Below you find the density and volume per atom of 7 crystals that contain holmium. None of these values were measured. They were calculated with PBE in VASP. The average atomic mass is given for reference. It follows from the formula of each crystal.

```
crystal           density (g/cm³)  volume per atom (Å³)  mean atomic mass (u)
HoMoN2 (P4/mmm)               9.4                  12.8                  72.2
Ho2O (P-6m2)                  9.6                  19.9                 115.3
Ho2O (P6_3/mmc)               8.7                  22.1                 115.3
Ho3N (Fmmm)                   9.3                  22.8                 127.2
Ho2O (I4/mmm)                 7.8                  24.5                 115.3
HoSe (rock salt)              8.1                  25.0                 122.0
HoS4 (Pm-3m)                  3.5                  28.1                  58.6
```

Now compare the density with the volume per atom. Crystals with a higher density mostly have a smaller volume per atom. This is a tendency, not a strict rule. Not every crystal follows this trend. Compare Ho2O (P-6m2) with HoMoN2. Ho2O (P-6m2) has the higher density of the two, 9.6 g/cm³ against 9.4 g/cm³. Yet its volume per atom is larger, 19.9 Å³ against 12.8 Å³. Density equals mean atomic mass divided by volume per atom. The factor 1.6605 turns u per Å³ into g/cm³. The method PBE usually gives slightly larger volumes than measured. This in turn gives slightly lower densities.